Calculated densities of states near the Fermi level for crystals that contain iridium

This table holds densities of states near the Fermi level for 11 crystals that contain iridium. The values come from r2SCAN calculations run in VASP 6.6.1. These calculations start from structures that had already been relaxed with PBE. The mean atomic mass needs no calculation, since the formula already fixes it.

| crystal | structure | mean atomic mass (u) | DOS within 0.2 eV of the Fermi level (states/eV per atom) |
|---|---|---|---|
| Ti6PdIr | P-6m2 | 73 | 1.296 |
| NiIrSi | half-Heusler | 93 | 0.838 |
| La2Pd3IrGe4 | P4mm | 108 | 0.532 |
| Ni3Ir3Si2Ge | P-6 | 98 | 0.530 |
| Sr2IrO4 | I4/mmm | 62 | 0.527 |
| MgIrAs2 | R3m | 92 | 0.494 |
| CoIrSi2 | Pmn2_1 | 77 | 0.370 |
| Al6CuIr | P-6m2 | 52 | 0.304 |
| FeIrBi2O6 | P4mm | 76 | 0.289 |
| NiPdIr2Si4 | Pm | 83 | 0.234 |
| PtIrSiGe | Pmn2_1 | 122 | 0.136 |

Ti6PdIr tops the table in density of states near the Fermi level with 1.296 states/eV per atom, while PtIrSiGe comes last with 0.136 states/eV per atom. For these crystals, the density of states near the Fermi level and the mean atomic mass show no evident connection.

These results do not show that each crystal can be made. Some of them exist only on paper.